**Point defects in crystals that contain zinc: distance to the site's neighbours, maximum gap near the Fermi level and change in volume per atom**

For 10 point defects in crystals that contain zinc, we worked out the distance to the site's neighbours, maximum gap near the Fermi level and change in volume per atom. The method was PBEsol, and the program was the unnamed code. The table shows the values.

```
crystal     crystal structure                                                                defect  mean distance to neighbours (Å)  max. gap near the Fermi level (eV)  change in volume (%)
Mg3ZnO4                  Cmmm                                            Li-doped, cell of 48 atoms                           2.1619                                3.41                −0.463
MgZnO2                   R-3m   F-doped, −1.5% biaxial strain in the (0001) plane, cell of 52 atoms                           2.2319                                2.47                 1.085
ZnS               zinc blende                                                              12.5% Au                           2.4111                                1.32                 1.559
ZnSe                 wurtzite                                             B-doped, cell of 36 atoms                           2.1371                                1.24                −1.639
InGaZnO4                  R3m                                            Pt-doped, cell of 28 atoms                           2.0349                                1.10                 1.665
ZnCd5S6                  P3m1                                            Se-doped, cell of 36 atoms                           2.5533                                1.06                 0.750
ZnIn2Se4                  I-4  Mg-doped, +0.75% biaxial strain in the (001) plane, cell of 35 atoms                           2.5785                                1.00                 0.617
Mg3Zn2HgO6                 C2                                             F-doped, cell of 36 atoms                           2.0819                                0.84                 1.290
MgZn2O3                    Cm                                                                25% In                           2.1411                                0.68                 7.057
ZnO               zinc blende                                            Cd-doped, cell of 32 atoms                           2.1628                                0.49                 1.956
```

We see no clear link between the change in volume per atom and the distance to the site's neighbours here.